The effective hole mass and band gap of 18 crystals of three elements were calculated with PBE in FLEUR and are gathered in the table that follows. Atomic positions and cells were taken from a prior relaxation with r2SCAN.

```
crystal                    hole mass (mₑ)  band gap (eV)
BaClF (P4/nmm)                       1.55          5.432
LaScO3 (R-3c)                        0.85          4.072
LaLuO3 (R-3c)                        0.92          3.892
K3NaH4 (Pmmm)                        1.31          2.854
CsRbH2 (P4/mmm)                      0.74          2.152
LiNbO2 (P6_3/mmc)                    0.66          1.661
PbTiO3 (cubic perovskite)            0.44          1.629
YTlS2 (R-3m)                         0.34          1.512
LuNbO4 (P-4m2)                       1.48          1.451
CsPbI3 (cubic perovskite)            0.14          1.416
ZrSO (half-Heusler)                  0.56          1.160
NaBiO2 (I4_1/amd)                    0.23          0.959
BeHgS2 (R3m)                         0.35          0.853
HfSnC2 (P-4m2)                       0.58          0.598
B2PN (P-4m2)                         0.28          0.506
Li6BiSb (R-3m)                       0.22          0.505
Ca2ZnP2 (I4/mmm)                     0.42          0.441
Ca2ZnAs2 (I4/mmm)                    0.35          0.334
```

As a rule, though with exceptions, a crystal whose band gap is larger also has a larger effective hole mass. Compare CsPbI3 with Ca2ZnP2. The former has the larger band gap, 1.416 eV against 0.441 eV, but its effective hole mass is smaller, 0.14 mₑ against 0.42 mₑ.